## The elastic constant C12 and volume per atom of crystals of space group P3m1

Listed below are the elastic constant C12 and volume per atom of 18 crystals of space group P3m1, each of them calculated at the PET-OMAD-S level with UPET.

```
crystal     C12 (GPa)  volume per atom (Å³)
HfTiWN3        189.51                10.229
HfWMoC3        168.71                10.829
ScAlGa2N4      123.43                11.831
Ti3Al2W3C4     116.60                12.014
TaWCO          176.31                12.464
Sc2AlInN4      114.73                13.506
ZrTa2MoC2      110.65                13.851
TiCu           132.79                13.953
HfMoSi          88.69                17.366
InAg4Au2Sn      84.45                18.476
Mg2HgAsP        57.91                20.433
Y3Sc2InP6       52.19                20.487
AlGa2AsP2       47.87                21.044
Zn6Te2SeS3      45.32                22.569
Ga5InAs6        43.75                23.626
Zn2Cd2TeS3      43.95                23.910
CdHgTeS         42.51                29.506
AlInBi2         29.43                34.862
```

On the whole, crystals with a higher elastic constant C12 tend to have a smaller volume per atom, although the tendency is not without exceptions. An exception can be seen in TaWCO compared with ScAlGa2N4, since TaWCO has a higher elastic constant C12 (176.31 GPa as opposed to 123.43 GPa) but a larger volume per atom (12.464 Å³ as opposed to 11.831 Å³). The 4 crystals that contain tungsten have a mean volume per atom of 11.384 Å³, while the remaining ones have a mean of 20.387 Å³.